## Films with (10-10) faces compared by mean nearest-neighbour distance and density of states near the Fermi level

We calculated the mean nearest-neighbour distance and density of states near the Fermi level of 9 films with (10-10) faces with AM05, running the calculations in SIESTA 5.4.2. The table gathers the results.

\begin{tabular}{lrrrr}
\hline
crystal & crystal structure & film & mean nearest-neighbour distance (Å) & DOS within 0.2 eV of the Fermi level (states/eV per atom) \\
\hline
Mn2Fe4Ni3(10-10) & – & 10 Å, Mn at the surface & 2.41 & 1.2 \\
Fe4Ni3Ru2(10-10) & – & 10 Å, Ru at the surface & 2.40 & 1.4 \\
Zr2BC(10-10) & R-3m & 3.9 Å & 2.27 & 0.4 \\
CrPdSbP(10-10) & – & 7 Å, P at the surface & 2.50 & 0.6 \\
PtTe2(10-10) & CdI2 type & 7.0 Å & 2.66 & 0.2 \\
CrPdSb2(10-10) & – & 7 Å, Sb at the surface & 2.69 & 0.6 \\
NiCuSb2(10-10) & P-3m1 & 14.0 Å & 2.53 & 0.4 \\
Zn3SeO2(10-10) & – & 8 Å, Se at the surface & 2.03 & 0.1 \\
Fe2Ni(10-10) & – & 10 Å, Fe at the surface & 2.35 & 1.1 \\
\hline
\end{tabular}

Plotting density of states near the Fermi level against mean nearest-neighbour distance for these crystals would give no clear trend. Start by finding the ends of the range. CrPdSb2(10-10) has the largest mean nearest-neighbour distance in the table, 2.69 Å, and Zn3SeO2(10-10) has the smallest mean nearest-neighbour distance, 2.03 Å.